# Maximum shift of a host atom and outward shift of the neighbours of point defects in crystals that contain scandium

Each of the 18 point defects in crystals that contain scandium in the table has its maximum shift of a host atom and outward shift of the neighbours listed, as calculated with PBEsol in VASP.

| crystal | crystal structure | defect | max. shift of a host atom (Å) | mean outward shift of neighbours (Å) |
|---|---|---|---|---|
| Sc2Sb2Te3Se3 | – | Sb vacancy (3-fold site), sheet, cell of 19 atoms | 0.949 | 0.385 |
| Sc2Te2Se | – | Se vacancy, sheet, cell of 34 atoms | 0.291 | 0.289 |
| Sc2CdO4 | spinel | Sc vacancy, cell of 27 atoms | 0.282 | 0.261 |
| ScInCu2O4 | P-3m1 | Sc vacancy, cell of 31 atoms | 0.233 | 0.222 |
| ScAlIn2O6 | R3 | Al vacancy, cell of 39 atoms | 0.280 | 0.213 |
| ScAlInN3 | P3m1 | Al vacancy, cell of 23 atoms | 0.171 | 0.142 |
| Sc2GaN3 | P3m1 | Sc vacancy (site 1 of 4), cell of 35 atoms | 0.304 | 0.141 |
| Sc4AlInN6 | Cm | Sc vacancy (site 1 of 4), cell of 35 atoms | 0.162 | 0.117 |
| YSc2Al2N5 | R3m | Sc vacancy (site 2 of 2), cell of 39 atoms | 0.134 | 0.106 |
| Sc2InN3 | P2_1/m | N vacancy (next to 1 In and 5 Sc), cell of 23 atoms | 0.273 | 0.040 |
| ScRuB | P-62m | Ru vacancy, cell of 26 atoms | 0.306 | 0.022 |
| NaMg4Sc | F-43m | Mg-on-Sc antisite, cell of 24 atoms | 0.040 | 0.020 |
| ScInCo6N2 | P4/mmm | Sc vacancy, cell of 39 atoms | 0.026 | -0.001 |
| ScCoTe | P-43m | Te-on-Sc antisite (10-fold site), cell of 24 atoms | 0.032 | -0.007 |
| ScHfSi | P6_3/mmc | Hf vacancy, cell of 35 atoms | 0.339 | -0.020 |
| ScIr2 | cubic Laves | Ir-on-Sc antisite, cell of 24 atoms | 0.173 | -0.059 |
| ScAlAg2 | Heusler | Ag vacancy, cell of 31 atoms | 0.211 | -0.094 |
| SrScIr4 | F-43m | Sr vacancy, cell of 23 atoms | 0.306 | -0.166 |

The maximum shift of a host atom ranges from 0.026 Å for the Sc vacancy in ScInCo6N2 up to 0.949 Å for the Sb vacancy in Sc2Sb2Te3Se3. For these crystals, the outward shift of the neighbours and the maximum shift of a host atom show no evident connection. Of the crystals in the table, 3 contain tellurium. Their mean maximum shift of a host atom is 0.424 Å, and that of the others is 0.216 Å.